Computed band gap, mean nearest-neighbour distance and net spin moment per atom of crystals of space group C2/m

Calculations with r2SCAN+rVV10 in the unnamed plane-wave code supplied the band gap, mean nearest-neighbour distance and net spin moment per atom shown for the 10 crystals of space group C2/m in this table. The mean atomic mass in the table is not a calculated result but follows directly from the chemical formula.

<table>
<tr><th>crystal</th><th>mean atomic mass (u)</th><th>band gap (eV)</th><th>mean nearest-neighbour distance (Å)</th><th>net moment per atom (μB)</th></tr>
<tr><td>NiH2O2</td><td>18.54</td><td>2.5</td><td>1.184</td><td>0.0</td></tr>
<tr><td>VCl2</td><td>40.61</td><td>2.3</td><td>2.473</td><td>0.0</td></tr>
<tr><td>MnI2</td><td>102.91</td><td>2.3</td><td>2.894</td><td>0.0</td></tr>
<tr><td>MnAl2FeF10</td><td>25.34</td><td>1.5</td><td>1.817</td><td>0.6</td></tr>
<tr><td>CoCl2</td><td>43.28</td><td>1.5</td><td>2.427</td><td>0.0</td></tr>
<tr><td>Mn2As2O7</td><td>33.79</td><td>1.1</td><td>1.760</td><td>0.9</td></tr>
<tr><td>CrBr2</td><td>70.60</td><td>0.8</td><td>2.538</td><td>1.3</td></tr>
<tr><td>MnPS3</td><td>36.42</td><td>0.7</td><td>2.147</td><td>1.0</td></tr>
<tr><td>TaCo5</td><td>79.27</td><td>0.0</td><td>2.440</td><td>1.1</td></tr>
<tr><td>Sr4MnCuO6</td><td>47.08</td><td>0.0</td><td>2.112</td><td>0.3</td></tr>
</table>

Crystals with a larger band gap tend to have a smaller net spin moment per atom, though the trend is not strict. Among the crystals that break the pattern are CrBr2 and Sr4MnCuO6, where a larger band gap for CrBr2 (0.8 eV against 0.0 eV) goes with a larger net spin moment per atom (1.3 μB against 0.3 μB).